The table below lists the density of states near the Fermi level, net spin moment per atom and degree of spin polarisation near the Fermi level I have calculated so far for 9 crystals of space group P4/mmm, using PBE in FLEUR. The crystal structures used here had already been relaxed with PBEsol before I ran these calculations. Mean atomic masses follow from the formulas alone. They are not output of the calculations.

```
crystal    DOS within 0.2 eV of the Fermi level (states/eV per atom)  net moment per atom (μB)  mean atomic mass (u)  degree of spin polarisation (%)
FeNiPt2                                                          0.8                      1.18                   126                            51.92
FePd6Pt                                                          1.1                      0.62                   111                            23.63
Fe2PdRu                                                          1.5                      1.72                    80                            26.12
Mn3Zn4W                                                          0.5                      1.15                    76                            11.47
MnNi6Pd                                                          1.4                      0.84                    64                            30.02
V2MnFe                                                           0.9                      0.14                    53                            47.17
Al3CoCu2                                                         0.3                      0.08                    44                            14.92
Sr2FeCoO6                                                        0.3                      0.59                    39                            54.05
Sr2VMnO6                                                         0.2                      0.28                    38                            26.69
```

Among these results, Mn3Zn4W has the lowest degree of spin polarisation near the Fermi level (11.47 %) and Sr2FeCoO6 the highest degree of spin polarisation near the Fermi level (54.05 %). As far as these results go, there is no clear link between mean atomic mass and degree of spin polarisation near the Fermi level. For the 5 entries that contain iron, I get a mean degree of spin polarisation near the Fermi level of 40.58 %. The other crystals give a mean of 20.77 %.